**Fermi velocity and density of states near the Fermi level for crystals of the Cu3Au type**

For 14 crystals of the Cu3Au type, the table shows Fermi velocity and density of states near the Fermi level. These are results of PBEsol calculations run in FLEUR MaX-R8.1. The structures used here were relaxed in advance at the r2SCAN level. Unlike the other columns, mean atomic mass follows from the formula alone.

| crystal | mean Fermi velocity (×10⁵ m/s) | mean atomic mass (u) | DOS within 0.2 eV of the Fermi level (states/eV per atom) |
|---|---|---|---|
| AgAu3 | 10.00 | 174.7 | 0.274 |
| MgHg3 | 11.19 | 156.5 | 0.353 |
| TiIr3 | 4.81 | 156.1 | 0.683 |
| HfRh3 | 4.19 | 121.8 | 0.917 |
| La3Al | 3.10 | 110.9 | 1.387 |
| Cu3Au | 8.42 | 96.9 | 0.300 |
| VRu3 | 4.37 | 88.5 | 1.189 |
| Zr3Ga | 3.55 | 85.8 | 0.730 |
| Mn3Sn | 1.94 | 70.9 | 0.959 |
| TiCu3 | 2.26 | 59.6 | 1.475 |
| Mn3Ge | 1.39 | 59.4 | 1.173 |
| GaFe3 | 2.63 | 59.3 | 0.529 |
| Mn3Si | 1.58 | 48.2 | 1.423 |
| TiAl3 | 5.19 | 32.2 | 0.594 |

As a rule, though with exceptions, a crystal with a higher density of states near the Fermi level here has a lower Fermi velocity. Not every pair follows the tendency. VRu3 has a higher density of states near the Fermi level than GaFe3 (1.189 states/eV per atom and 0.529 states/eV per atom), but its Fermi velocity is higher (4.37 ×10⁵ m/s and 2.63 ×10⁵ m/s). The lowest Fermi velocity is that of Mn3Ge, 1.39 ×10⁵ m/s. The highest is that of MgHg3, 11.19 ×10⁵ m/s. Among the crystals, the 3 that contain manganese average 1.64 ×10⁵ m/s in Fermi velocity. The others average 5.43 ×10⁵ m/s.